We calculate the mean nearest-neighbour distance and surface energy of 14 films with (11-20) faces with PET-OMAD-S, using UPET 0.3.1, and collect the results in the table below.

```
crystal	crystal structure	film	mean nearest-neighbour distance (Å)	surface energy (J/m²)
Ag2PdSn(11-20)	P3m1	7.7 Å	2.6692	0.76
CuIr(11-20)	WC type	8.0 Å	2.5166	2.48
MgHfIn2O6(11-20)	P-3m1	5.2 Å	2.0486	1.03
MgCu3(11-20)	R-3m	6.8 Å	2.4688	1.16
PtIr(11-20)	R-3m	8.2 Å	2.6230	2.61
Be(11-20)	hcp	13.6 Å	2.1881	2.33
OsMo(11-20)	WC type	9.6 Å	2.6006	3.12
PdPt(11-20)	R-3m	5.5 Å	2.6377	2.11
CaAl2SiPb(11-20)	P3m1	8.7 Å	2.6469	0.68
GaAl3As4(11-20)	P-3m1	9.3 Å	2.4701	0.66
BaSi2(11-20)	CdI2 type	10.2 Å	2.7111	0.53
Al4Sb3As(11-20)	R3m	4.3 Å	2.5428	0.55
MgZn2CdS4(11-20)	R3m	3.9 Å	2.2867	0.39
Ta2C(11-20)	CdI2 type	4.6 Å	2.0994	3.49
```

Among the crystals, Ta2C(11-20) reaches the highest surface energy with 3.49 J/m², while MgZn2CdS4(11-20) shows the lowest surface energy with 0.39 J/m². In this table the mean nearest-neighbour distance and the surface energy show no clear relation.

Averaging over the 3 crystals that contain aluminium, we obtain a surface energy of 0.63 J/m². The remaining crystals average 1.82 J/m². The mean nearest-neighbour distance barely separates PtIr(11-20) (2.6230 Å) from CaAl2SiPb(11-20) (2.6469 Å), while the surface energy does: 2.61 J/m² against 0.68 J/m².